# Calculated change in volume per atom, distance to the site's neighbours, maximum atomic spin moment and maximum gap near the Fermi level of point defects in crystals that contain bismuth

For 8 point defects in crystals that contain bismuth, the change in volume per atom, distance to the site's neighbours, maximum atomic spin moment and maximum gap near the Fermi level were calculated with rev-vdW-DF2 using VASP. The results are given in the table below.

| crystal | crystal structure | defect | change in volume (%) | mean distance to neighbours (Å) | max. spin moment of an atom (μB) | max. gap near the Fermi level (eV) |
|---|---|---|---|---|---|---|
| MnBi2Te2S2 | R3m | 12.5% Sn | -0.772 | 2.95 | 4.14 | 0.252 |
| ScGeBiTe4 | R3m | Ti-doped, cell of 28 atoms | -1.266 | 2.88 | 0.73 | 0.237 |
| BiSBr | Pnma | Se-doped, cell of 24 atoms | -0.472 | 2.94 | 0.42 | 1.198 |
| BiSI | Pnma | Se-doped, cell of 24 atoms | -1.744 | 2.94 | 0.40 | 1.266 |
| BiSeI | Pnma | Te-doped, cell of 24 atoms | -0.823 | 3.15 | 0.34 | 0.863 |
| Bi2SeO5 | Aem2 | Ge-doped, cell of 32 atoms | -0.938 | 1.84 | 0.33 | 1.374 |
| BiIO | P4/nmm | Ge-doped, cell of 24 atoms | -1.660 | 2.01 | 0.29 | 0.860 |
| BiBr3 | C2/m | Sn-doped, cell of 32 atoms | -0.889 | 2.82 | 0.25 | 1.533 |

On the whole, the maximum atomic spin moment and the maximum gap near the Fermi level moved in opposite directions: crystals whose maximum atomic spin moment was larger mostly had a smaller maximum gap near the Fermi level. The trend was broken by Se-doped BiSI and Ge-doped BiIO: although the maximum atomic spin moment was larger for Se-doped BiSI (0.40 μB) than for Ge-doped BiIO (0.29 μB), the maximum gap near the Fermi level of Se-doped BiSI was larger, at 1.266 eV against 0.860 eV. The maximum gap near the Fermi level ranged from 0.237 eV for Ti-doped ScGeBiTe4 to 1.533 eV for Sn-doped BiBr3.